Mean nearest-neighbour distance and density, computed for crystals of space group Pmn2_1

We calculated mean nearest-neighbour distance and density for 13 crystals of space group Pmn2_1 with PBE, using GPAW, and put the results in the table below. Just to be clear, the mean atomic mass comes from the formula, not from the calculations.

```
crystal     mean atomic mass (u)  mean nearest-neighbour distance (Å)  density (g/cm³)
MnCdTe2                    105.6                                 2.76            5.196
NiPtSiGe                    88.6                                 2.39           10.028
InNi2Sb                     88.5                                 2.56            8.600
InCuSe2                     84.1                                 2.49            5.458
Ga2SbAs                     84.0                                 2.54            5.191
CoPtSi2                     77.5                                 2.34            9.433
NbVSe5                      77.0                                 2.42            4.333
Os2B3C                      70.8                                 1.87           12.987
ScNbGe2                     70.8                                 2.64            6.610
CuAgAs2S2                   64.2                                 2.33            4.848
NbCo2MoSi2                  60.5                                 2.38            7.701
Si2GeC                      35.2                                 2.03            3.844
TiNbO4                      34.1                                 1.99            5.002
```

There's a general trend here: the larger the mean nearest-neighbour distance, the higher the mean atomic mass, more or less. ScNbGe2 and NiPtSiGe don't follow the trend. The mean nearest-neighbour distance of ScNbGe2 is 2.64 Å, that of NiPtSiGe 2.39 Å, yet ScNbGe2 has the lower mean atomic mass: 70.8 u against 88.6 u. The range of mean nearest-neighbour distance runs from 1.87 Å for Os2B3C up to 2.76 Å for MnCdTe2.